The table lists minimum direct gap and mean nearest-neighbour distance for 6 crystals of space group P4/m, calculated with PBE in CP2K 2026.2. Mean atomic mass follows directly from composition and needs no calculation.

| crystal | mean atomic mass (u) | minimum direct gap (eV) | mean nearest-neighbour distance (Å) |
|---|---|---|---|
| Li2TaVO6 | 34.18 | 1.0 | 1.99 |
| Li2TaNbO6 | 38.37 | 2.4 | 2.06 |
| Na2TaNbO6 | 41.58 | 2.2 | 2.09 |
| HfTiPb2O6 | 73.68 | 2.2 | 2.15 |
| Na2LiSbI6 | 93.61 | 0.2 | 3.10 |
| KNa2SbI6 | 96.82 | 0.5 | 3.17 |

The largest mean nearest-neighbour distance in the table belongs to KNa2SbI6 (3.17 Å), the smallest to Li2TaVO6 (1.99 Å). Sorted by mean atomic mass, the crystals stand in exactly the same order as sorted by mean nearest-neighbour distance.